Below are 7 crystals of space group P6_3/mmc with their maximum atomic spin moment and density of states near the Fermi level, each calculated with PBEsol using SIESTA. All calculations use structures relaxed earlier with r2SCAN.

```
crystal  max. spin moment of an atom (μB)  DOS within 0.2 eV of the Fermi level (states/eV per atom)
Ru2Si                                 0.0                                                      1.439
Fe3Ge                                 2.2                                                      0.657
RbCuCl3                               0.0                                                      1.198
RbCoCl3                               2.5                                                      0.935
YFeO3                                 3.8                                                      0.500
RbFeCl3                               3.5                                                      1.125
VCu3                                  1.6                                                      0.875
```

The maximum atomic spin moment averages 3.2 μB over the 3 crystals that contain iron and 1.0 μB over all others. Maximum atomic spin moment and density of states near the Fermi level mostly move in opposite directions here. Compare RbFeCl3 and Fe3Ge: the maximum atomic spin moment is 3.5 μB against 2.2 μB, the density of states near the Fermi level 1.125 states/eV per atom against 0.657 states/eV per atom, so RbFeCl3 combines a larger maximum atomic spin moment with a density of states near the Fermi level that is higher.